## The maximum atomic spin moment and maximum gap near the Fermi level of point defects in crystals that contain indium

Here are the maximum atomic spin moment and maximum gap near the Fermi level I calculated for 12 point defects in crystals that contain indium, using PBEsol as implemented in Quantum ESPRESSO.

\begin{tabular}{lrrrr}
\hline
crystal & crystal structure & defect & max. spin moment of an atom (μB) & max. gap near the Fermi level (eV) \\
\hline
ScAlIn2O6 & R3 & 12.5\% Ge & 0.148 & 2.232 \\
AlGa2In3N6 & Cm & 5.56\% C & 0.290 & 0.247 \\
Cs2InAgF6 & Fm-3m & 16.7\% O & 0.401 & 1.595 \\
Li2AlInS4 & I-4 & Li vacancy (site 2 of 2), cell of 31 atoms & 0.117 & 2.705 \\
YScInN3 & Imm2 & Ba-doped, cell of 30 atoms & 0.118 & 1.156 \\
ScInSi2O7 & C2 & N-doped, cell of 33 atoms & 0.470 & 2.087 \\
GaInO3 & R3c & 25\% Cd & 0.137 & 1.446 \\
ScGa2InO6 & R3 & Ga vacancy (site 1 of 2), cell of 39 atoms & 0.349 & 2.772 \\
ScAl2InN4 & I-4 & 25\% Cd, −1\% biaxial strain in the (001) plane & 0.157 & 1.671 \\
Ga2InN3 & I-4m2 & N interstitial, +2\% biaxial strain in the (001) plane, cell of 31 atoms & 0.174 & 0.810 \\
AlInO3 & P6\_3/mmc & P-doped, cell of 30 atoms & 0.260 & 1.185 \\
AlGaInN3 & Imm2 & Cd-doped, cell of 30 atoms & 0.153 & 1.017 \\
\hline
\end{tabular}

No crystal in the table has a maximum atomic spin moment above that of N-doped ScInSi2O7, which is 0.470 μB, or below that of the Li vacancy in Li2AlInS4, which is 0.117 μB. In this set of crystals, knowing the maximum gap near the Fermi level tells you little about the maximum atomic spin moment.